Calculated band gaps for crystals that contain titanium

I ran B3LYP calculations in the unnamed plane-wave code for 9 crystals that contain titanium, and the table collects the resulting band gaps. All structures used here come from an earlier relaxation with r2SCAN. The mean atomic mass column comes from the chemical formula alone, not from the calculations.

| crystal | structure | mean atomic mass (u) | band gap (eV) |
|---|---|---|---|
| LaTiNO2 | Pmma | 47 | 2.207 |
| HfTiPb2O6 | P4/mmm | 74 | 3.249 |
| Ba2HfTiO6 | P4/mmm | 60 | 3.601 |
| Ba2ZrTiO6 | P4/mmm | 51 | 3.602 |
| Ba2TiSnO6 | P4/mmm | 54 | 3.609 |
| Na2La2Ti3O10 | I4/mmm | 37 | 3.968 |
| Sr2ZrTiO6 | I4/m | 41 | 4.521 |
| TiZnO3 | R-3 | 32 | 5.016 |
| TiSi3O8 | P-4m2 | 22 | 6.276 |

The mean atomic mass and the band gap broadly run in opposite directions here. A higher mean atomic mass usually means a smaller band gap, though not in every case. Ba2HfTiO6 goes against this. Its mean atomic mass is higher than that of LaTiNO2 (60 u against 47 u), yet its band gap is larger (3.601 eV against 2.207 eV). At the top end of the band gap column sits TiSi3O8 with 6.276 eV. At the bottom end sits LaTiNO2 with 2.207 eV.